**Minimum direct gap, formation energy and volume per atom of crystals that contain indium**

Each row is one of 13 crystals that contain indium, and the columns give its minimum direct gap, formation energy and volume per atom as calculated with PBE+D3(BJ) using CP2K.

```
crystal     structure  minimum direct gap (eV)  formation energy (eV/atom)  volume per atom (Å³)
AlInO3       P6_3/mmc                    2.504                       -2.31                11.149
AlGa2InO6          R3                    2.498                       -2.06                10.309
Ga2InB2N5       I-4m2                    1.563                       -0.30                 9.736
Al3InN4          P3m1                    1.389                       -1.06                11.691
Ga2InP3         I-4m2                    1.118                       -0.35                22.095
Al2GaInP4        P3m1                    1.104                       -0.41                21.516
In2Te5           I4/m                    0.974                       -0.29                34.022
AlGaIn2P4         R3m                    0.835                       -0.35                23.010
Al3InSbAs3       Ima2                    0.639                       -0.26                25.723
GaIn2AsP2        Imm2                    0.458                       -0.27                24.824
GaIn3TeSe3       P3m1                    0.324                       -0.40                29.898
Al2In4SbP5         Pm                    0.223                       -0.26                25.088
InTe            P-6m2                    0.207                       -0.30                35.606
```

The 7 crystals that contain aluminium have a mean formation energy of -0.96 eV/atom, the others one of -0.32 eV/atom. As a rule, the larger the minimum direct gap, the lower the formation energy, though not without exceptions. One pair that goes against it is In2Te5 (minimum direct gap 0.974 eV, formation energy -0.29 eV/atom) and GaIn3TeSe3 (minimum direct gap 0.324 eV, formation energy -0.40 eV/atom). In2Te5 has the larger minimum direct gap, yet its formation energy is higher. Al3InSbAs3 and InTe also break the trend. Of the two, Al3InSbAs3 has the larger minimum direct gap, 0.639 eV compared with 0.207 eV, yet its formation energy, -0.26 eV/atom, is higher than that of InTe, -0.30 eV/atom.